**Calculated maximum atomic spin moment and maximum atomic orbital moment of cobalt-doped crystals**

Listed here are 9 cobalt-doped crystals with their maximum atomic spin moment and maximum atomic orbital moment. The values come from calculations with PBEsol+SOC, run in VASP. Structural relaxation preceded these calculations and was done with r2SCAN.

```
crystal  crystal structure                      defect  max. spin moment of an atom (μB)  max. orbital moment of an atom (μB)
CuBC4N4              P-43m  Co-doped, cell of 40 atoms                              1.84                                 0.42
SrTiO3              I4/mcm  Co-doped, cell of 40 atoms                              0.69                                 0.39
MnRu2Sb            Heusler  Co-doped, cell of 32 atoms                              3.45                                 0.15
LiTaO3                 R3c  Co-doped, cell of 40 atoms                              1.12                                 0.11
SnO2              P4_2/mnm  Co-doped, cell of 24 atoms                              0.73                                 0.07
GeO2              P4_12_12  Co-doped, cell of 24 atoms                              3.05                                 0.04
Si                 diamond  Co-doped, cell of 32 atoms                              0.51                                 0.03
Bi2SeO2             I4/mmm  Co-doped, cell of 25 atoms                              1.50                                 0.03
GaInO3            P6_3/mmc  Co-doped, cell of 40 atoms                              1.67                                 0.01
```

Across these crystals, maximum atomic spin moments and maximum atomic orbital moments vary without evident connection. In this set the maximum atomic spin moment is largest for Co-doped MnRu2Sb (3.45 μB) and smallest for Co-doped Si (0.51 μB).